Crystals of two elements: volume per atom and density

This table covers 6 crystals of two elements. Their volume per atom and density were calculated in the unnamed code at the PBE level. No calculation is needed for the mean atomic mass, which the formula fixes.

<table>
<tr><th>crystal</th><th>structure</th><th>mean atomic mass (u)</th><th>volume per atom (Å³)</th><th>density (g/cm³)</th></tr>
<tr><td>B3As</td><td>P1</td><td>26.84</td><td>11.6</td><td>3.8</td></tr>
<tr><td>Ba3Lu</td><td>Cu3Au type</td><td>146.74</td><td>50.6</td><td>4.8</td></tr>
<tr><td>Ga3Se</td><td>I4/mmm</td><td>72.03</td><td>21.0</td><td>5.7</td></tr>
<tr><td>Cu3P2</td><td>R-3m</td><td>50.52</td><td>14.6</td><td>5.8</td></tr>
<tr><td>Ga2Pt</td><td>cubic Laves</td><td>111.51</td><td>16.4</td><td>11.3</td></tr>
<tr><td>ReP</td><td>NiAs type</td><td>108.59</td><td>15.5</td><td>11.7</td></tr>
</table>

On the whole, entries whose mean atomic mass is higher also show a larger volume per atom. Despite a mean atomic mass of 111.51 u, higher than the 72.03 u of Ga3Se, Ga2Pt has a volume per atom of 16.4 Å³, which is smaller than the 21.0 Å³ of Ga3Se. Of all entries, Ba3Lu has the largest volume per atom, at 50.6 Å³, and B3As the smallest, at 11.6 Å³.